## Record of volume per atom and density for crystals that contain gallium

For 8 crystals that contain gallium, the volume per atom and density were calculated with PBE using VASP. The results are tabulated below. Mean atomic masses were taken from the formulas, not from the calculations.

```
crystal,mean atomic mass (u),volume per atom (Å³),density (g/cm³)
LiGaO2 (I4_1/amd),27.2,9.1,4.97
CsGaTeSe (Fmmm),102.3,36.0,4.72
CaGa4 (C2/m),63.8,20.7,5.11
GaPt12GeSn2 (I4/mmm),170.0,16.1,17.55
AlGa2AsN4 (P-42m),37.2,12.5,4.95
AlGa5PN5 (Cm),39.7,12.9,5.11
Ga2In4AsP5 (Pm),69.0,25.0,4.59
Al6GaBAs8 (P-42m),52.6,22.2,3.93
```

The volume per atom ranged from 9.1 Å³ for LiGaO2 up to 36.0 Å³ for CsGaTeSe. Crystals with a larger volume per atom mostly had a higher mean atomic mass as well. Ga2In4AsP5 and GaPt12GeSn2 were one exception. Although Ga2In4AsP5 had the larger volume per atom (25.0 Å³, against 16.1 Å³ for GaPt12GeSn2), its mean atomic mass of 69.0 u was lower than the 170.0 u of GaPt12GeSn2.